This table collects calculated transverse speed of sound and maximum zone-centre phonon frequency without LO shift for 11 crystals of three elements, obtained with PET-MAD-S 1.6 in UPET.

```
crystal            transverse speed of sound (km/s)  max. phonon at Γ, no LO shift (cm⁻¹)
Ga2In3P5 (Imm2)                                 2.9                                362.83
NaLiCl2 (P4/mmm)                                3.0                                246.13
Hf5CN4 (C2/m)                                   3.3                                609.24
LaRuC (P4/nmm)                                  2.6                                497.16
SiPbC2 (P3m1)                                   3.4                                833.22
RuWO4 (P-42_1m)                                 3.3                                793.78
La3Pt3Sb4 (I-43d)                               1.8                                146.28
ScIrSb (P-62m)                                  2.0                                248.30
Ga4As3F3 (C2)                                   2.2                                464.94
Zr5SiN8 (R-3m)                                  3.9                                832.11
SiSn2Pb (P-4m2)                                 1.8                                306.81
```

Most crystals with a higher maximum zone-centre phonon frequency without LO shift also show a higher transverse speed of sound. An exception appears when Ga4As3F3 is compared with NaLiCl2. With a maximum zone-centre phonon frequency without LO shift of 464.94 cm⁻¹ against 246.13 cm⁻¹, Ga4As3F3 has the higher maximum zone-centre phonon frequency without LO shift, while its transverse speed of sound (2.2 km/s) is lower than that of NaLiCl2 (3.0 km/s). With a maximum zone-centre phonon frequency without LO shift of 246.13 cm⁻¹, NaLiCl2 is close to ScIrSb at 248.30 cm⁻¹. The transverse speed of sound of NaLiCl2, 3.0 km/s, differs clearly from the 2.0 km/s of ScIrSb.